Data: mean nearest-neighbour distance, band gap, formation energy and density of crystals that contain gallium

For each of 10 crystals that contain gallium, the table gives mean nearest-neighbour distance, band gap, formation energy and density. These are PBE results obtained with the unnamed plane-wave code. Measured band gaps are usually larger than those from PBE.

```
crystal,structure,mean nearest-neighbour distance (Å),band gap (eV),formation energy (eV/atom),density (g/cm³)
GaSn,NiAs type,2.945,0.0,0.07,6.250
GaIn6Sb7,R3m,2.832,0.0,-0.12,5.367
AlGa2In3Te4S4,Pm,2.594,0.0,-0.37,4.900
Ti2GaCuS6,P4/mmm,2.535,0.0,-0.35,3.339
GaFe2Co,P4/mmm,2.534,0.0,-0.12,8.296
AlGaAg2Se4,Ama2,2.457,0.0,-0.46,5.043
GaInP2,Amm2,2.441,0.8,-0.32,4.349
GaCuS2,I-42d,2.315,0.6,-0.59,4.274
Sc4GaN5,C2/m,2.217,0.5,-1.48,4.747
Sc2AlGa3N6,Cm,2.008,1.9,-0.75,5.299
```

Of the crystals listed, GaSn has the highest formation energy and Sc4GaN5 the lowest. Mean nearest-neighbour distance and formation energy tend to rise together: where mean nearest-neighbour distance is larger, formation energy is mostly higher. Against the tendency: mean nearest-neighbour distance 2.594 Å for AlGa2In3Te4S4 and 2.534 Å for GaFe2Co, formation energy -0.37 eV/atom and -0.12 eV/atom. The formation energy of AlGa2In3Te4S4 is thus lower despite its larger mean nearest-neighbour distance.